This table holds calculated minimum direct gap, lattice parameter c and volume per atom for 7 crystals of space group I4_1/a. The method was r2SCAN+rVV10, run in the unnamed code. The mean atomic mass comes from the formula alone. No calculation is needed for it.

| crystal | minimum direct gap (eV) | c (Å) | volume per atom (Å³) | mean atomic mass (u) |
|---|---|---|---|---|
| ZrSiO4 | 4.842 | 10.50 | 9.8 | 31 |
| YVO4 | 3.165 | 11.16 | 11.7 | 34 |
| SrMoO4 | 4.140 | 11.90 | 14.4 | 41 |
| ZnWO4 | 2.559 | 11.27 | 10.9 | 52 |
| HfGeO4 | 5.155 | 10.48 | 10.3 | 53 |
| MoPbO4 | 3.021 | 11.96 | 14.7 | 61 |
| WPbSe4 | 0.838 | 16.61 | 28.6 | 118 |

Crystals with a larger volume per atom mostly have a larger lattice parameter c as well. YVO4 and ZnWO4 break the tendency. With 11.7 Å³, the volume per atom of YVO4 is larger than the 10.9 Å³ of ZnWO4. Its lattice parameter c, 11.16 Å, is smaller than the 11.27 Å of ZnWO4.